Listed below are the effective electron mass, volume per atom, formation energy and density of 12 crystals that contain yttrium. All values were calculated at the r2SCAN level, with the unnamed code used throughout.

| crystal | structure | electron mass (mₑ) | volume per atom (Å³) | formation energy (eV/atom) | density (g/cm³) |
|---|---|---|---|---|---|
| YScSi2O7 | C2/c | 2.79 | 12.292 | -3.4597 | 3.7 |
| LuYAl2O6 | Pmma | 0.78 | 10.016 | -3.5923 | 6.9 |
| YInF6 | P4/mmm | 0.59 | 19.168 | -3.5741 | 3.4 |
| La2YAl3O9 | P4/mmm | 0.54 | 10.571 | -3.5838 | 6.2 |
| Y4S3O3 | P2/m | 0.48 | 18.712 | -2.8863 | 4.4 |
| YSc2Al2GaN6 | C2 | 0.43 | 10.697 | -1.3926 | 5.0 |
| Y5In3O12 | P1 | 0.42 | 13.325 | -3.0660 | 6.1 |
| Y3AlInN5 | Imm2 | 0.36 | 13.181 | -1.2614 | 6.0 |
| YSc2Al2N5 | R3m | 0.35 | 10.755 | -1.6868 | 4.7 |
| YSc4BN6 | P3m1 | 0.35 | 13.793 | -1.4662 | 3.6 |
| YSc7In4N12 | I4mm | 0.30 | 12.117 | -1.3689 | 5.9 |
| YGa2N3 | Immm | 0.14 | 11.296 | -0.6626 | 6.6 |

The effective electron mass and the formation energy are found to change in opposite directions in most cases. A departure from this tendency is seen for YScSi2O7 and La2YAl3O9. Although the effective electron mass of YScSi2O7 (2.79 mₑ) is larger than that of La2YAl3O9 (0.54 mₑ), its formation energy is higher, at -3.4597 eV/atom against -3.5838 eV/atom. An exception is likewise recorded for YSc2Al2GaN6 relative to YSc2Al2N5. The larger effective electron mass belongs to YSc2Al2GaN6, at 0.43 mₑ against 0.35 mₑ, yet a formation energy of -1.3926 eV/atom is obtained for YSc2Al2GaN6, which is higher than the -1.6868 eV/atom of YSc2Al2N5. The largest effective electron mass in the table is found for YScSi2O7 (2.79 mₑ), and the smallest for YGa2N3 (0.14 mₑ). When the crystals are divided according to whether they contain oxygen, mean effective electron masses of 1.00 mₑ (for the 5 that do) and 0.36 mₑ (for the others) are found.